For 13 nitrogen interstitials, Quantum ESPRESSO calculations at the PBE level give the defect formation energy and density of states near the Fermi level shown below.

```
crystal,crystal structure,defect,defect formation energy (eV),DOS within 0.4 eV of the Fermi level (states/eV per atom)
SrPd2,cubic Laves,"N interstitial, cell of 25 atoms",1.517,0.45
ZnAg3,Cmmm,"N interstitial, cell of 33 atoms",2.183,0.27
In,I4/mmm,"N interstitial, cell of 28 atoms",1.324,0.46
Zn2Pt,antifluorite,"N interstitial, cell of 25 atoms",2.348,0.30
HfTiC2,R-3m,"N interstitial, cell of 29 atoms",3.012,0.21
Zr,hcp,"N interstitial, cell of 37 atoms",-3.744,1.06
Al,hcp,"N interstitial, −2.4% biaxial strain in the (0001) plane, cell of 37 atoms",-0.673,0.39
Au3Pd,Cu3Au type,"N interstitial, cell of 33 atoms",3.572,0.35
ZrHfN2,P4/mmm,"N interstitial, cell of 33 atoms",2.960,0.30
CoSi2,fluorite,"N interstitial, cell of 25 atoms",1.617,0.31
HfC,rock salt,"N interstitial, cell of 33 atoms",3.431,0.19
Cu2Sb,P4/nmm,"N interstitial, cell of 25 atoms",2.726,0.33
TaC,I4/mmm,"N interstitial, −2% biaxial strain in the (001) plane, cell of 33 atoms",4.606,0.29
```

The highest density of states near the Fermi level belongs to the N interstitial in Zr (1.06 states/eV per atom), the lowest to the N interstitial in HfC (0.19 states/eV per atom). The density of states near the Fermi level is mostly lower where the defect formation energy is higher. Against this tendency, the defect formation energy of the N interstitial in Au3Pd exceeds that of the N interstitial in ZnAg3 (3.572 eV against 2.183 eV), while its density of states near the Fermi level is higher: 0.35 states/eV per atom against 0.27 states/eV per atom. The 3 entries that contain carbon average 0.23 states/eV per atom in density of states near the Fermi level, against 0.42 states/eV per atom for all other entries. The energies given are for neutral defects and for atoms exchanged with the pure elements.